For 11 crystals that contain germanium, the Young's modulus and longitudinal speed of sound were calculated with PET-OMat-S in UPET and collected in the table below.

| crystal | Young's modulus (GPa) | longitudinal speed of sound (km/s) |
|---|---|---|
| CuGeTeS (R3m) | 48.8 | 3.8 |
| PdPtSiGe (P2_1) | 106.1 | 3.8 |
| Pt3SiGe (Cmcm) | 145.8 | 4.2 |
| SiGe7Sn2 (Imm2) | 86.3 | 4.5 |
| Si3GeSn4 (Cm) | 80.0 | 4.5 |
| Ni3Pd3SiGe2 (Pm) | 125.0 | 4.9 |
| Mn2FeGe (Ama2) | 178.8 | 5.2 |
| ZrHf3Si3Ge (Pm) | 207.8 | 5.2 |
| YCo6Ge6 (P6/mmm) | 217.0 | 5.7 |
| SiGeSn2N4 (Pmc2_1) | 181.5 | 5.9 |
| SiGe5SnC5 (Pm) | 178.9 | 6.2 |

A higher Young's modulus tended to go with a higher longitudinal speed of sound in this table. Not every pair followed it. PdPtSiGe had a higher Young's modulus than Si3GeSn4 (106.1 GPa against 80.0 GPa), but a longitudinal speed of sound of 3.8 km/s, which was lower than the 4.5 km/s of Si3GeSn4. Of all entries, YCo6Ge6 had the highest Young's modulus, at 217.0 GPa, and CuGeTeS the lowest, at 48.8 GPa.